Calculated band gap, effective electron mass and effective hole mass for crystals that contain antimony

The band gap, effective electron mass and effective hole mass in this table come from LDA calculations in GPAW and cover 11 crystals that contain antimony. The crystal structures were relaxed with PBEsol before these calculations. Mean atomic masses are not from the calculations but from the formulas.

| crystal | mean atomic mass (u) | band gap (eV) | electron mass (mₑ) | hole mass (mₑ) |
|---|---|---|---|---|
| CuSbS2 (Pnma) | 62 | 0.56 | 0.624 | 3.0 |
| Li3SbO4 (Pmn2_1) | 26 | 2.70 | 0.518 | 1.2 |
| GeSb2O6 (P-31m) | 46 | 1.46 | 0.480 | 0.6 |
| NaCaSb (P4/nmm) | 62 | 0.91 | 0.433 | 1.8 |
| PbSb2O6 (P-31m) | 61 | 1.86 | 0.404 | 0.7 |
| GaBSbP (P3m1) | 58 | 0.64 | 0.362 | 0.2 |
| SnSb2O6 (P-31m) | 51 | 1.00 | 0.356 | 0.6 |
| Cs2AgSbCl6 (Fm-3m) | 71 | 1.06 | 0.344 | 0.4 |
| BaMg2Sb2 (P-3m1) | 86 | 0.80 | 0.312 | 0.2 |
| Al3Sb2As (P3m1) | 67 | 0.32 | 0.081 | 0.2 |
| InAlSb2 (P-4m2) | 96 | 0.36 | 0.028 | 0.1 |

- The largest effective electron mass in the table belongs to CuSbS2 (0.624 mₑ), the smallest to InAlSb2 (0.028 mₑ).
- Sorting by effective electron mass puts the crystals roughly, but not exactly, in order of rising effective hole mass.
- GaBSbP does not fit the trend. Compared with Cs2AgSbCl6, its effective electron mass is larger (0.362 mₑ against 0.344 mₑ), while its effective hole mass is smaller (0.2 mₑ against 0.4 mₑ).
- Down the group there is no simple trend in effective electron mass: GeSb2O6 0.480 mₑ, SnSb2O6 0.356 mₑ, PbSb2O6 0.404 mₑ.